## Bismuth-doped crystals and their calculated substitution energy and distance to the site's neighbours

For 6 bismuth-doped crystals, the table reports substitution energy and distance to the site's neighbours as obtained from calculations with rVV10. These calculations were carried out in the unnamed plane-wave code.

| crystal | crystal structure | defect | substitution energy (eV) | mean distance to neighbours (Å) |
|---|---|---|---|---|
| Mo2Te3S | P3m1 | Bi-doped, cell of 24 atoms | 0.9 | 2.927 |
| MoTe2 | P6_3/mmc | Bi-doped, cell of 24 atoms | 2.9 | 3.103 |
| WMoTe4 | P-6m2 | Bi-doped, cell of 24 atoms | 1.5 | 2.918 |
| HfS3 | P2_1/m | Bi-doped, cell of 32 atoms | 4.3 | 2.978 |
| NbWTeSe3 | P3m1 | Bi-doped, cell of 24 atoms | 2.8 | 2.847 |
| MoO3 | P2_1/m | Bi-doped, cell of 32 atoms | 7.7 | 2.085 |

Within this table, the distance to the site's neighbours and the substitution energy show no evident correlation.

Each defect is taken as neutral. Its energy is defined for atoms exchanged with the pure elements.